For 12 crystals that contain germanium we calculated the formation energy, elastic constant C11 and elastic constant C44 with optB88-vdW in CP2K. The values are set out in the following table.

| crystal | structure | formation energy (eV/atom) | C11 (GPa) | C44 (GPa) |
|---|---|---|---|---|
| GeSnN2 | R-3m | 0.5139 | 253.7 | 56.1 |
| SiGe | zinc blende | 0.0478 | 129.2 | 68.2 |
| Ge3N4 | Fd-3m | 0.0157 | 323.3 | 209.8 |
| CdGeAs2 | I-42d | -0.0901 | 75.9 | 33.7 |
| Al2Ge2Te5 | P-3m1 | -0.2828 | 53.4 | 2.1 |
| GeSn2Te2Se | P-3m1 | -0.2933 | 80.4 | 43.4 |
| TiPdGe | half-Heusler | -0.5875 | 167.3 | 66.5 |
| Ge3I5Br | P3m1 | -0.7575 | 38.3 | 5.4 |
| ZrGeN2 | R-3m | -0.7678 | 307.2 | 73.9 |
| Ge3I4Br2 | P-3m1 | -0.7817 | 39.5 | 6.1 |
| Y2Ge2Te5 | P-3m1 | -0.8367 | 71.2 | 14.9 |
| HfGeN2 | R-3m | -0.8674 | 328.6 | 72.4 |

Crystals whose elastic constant C11 is higher mostly show a higher elastic constant C44 as well. GeSnN2 and SiGe are an exception: the elastic constant C11 of GeSnN2 is higher (253.7 GPa against 129.2 GPa), but its elastic constant C44 of 56.1 GPa is lower than that of SiGe (68.2 GPa). The 4 crystals that contain nitrogen have a mean elastic constant C44 of 103.1 GPa, against 30.0 GPa for the remainder.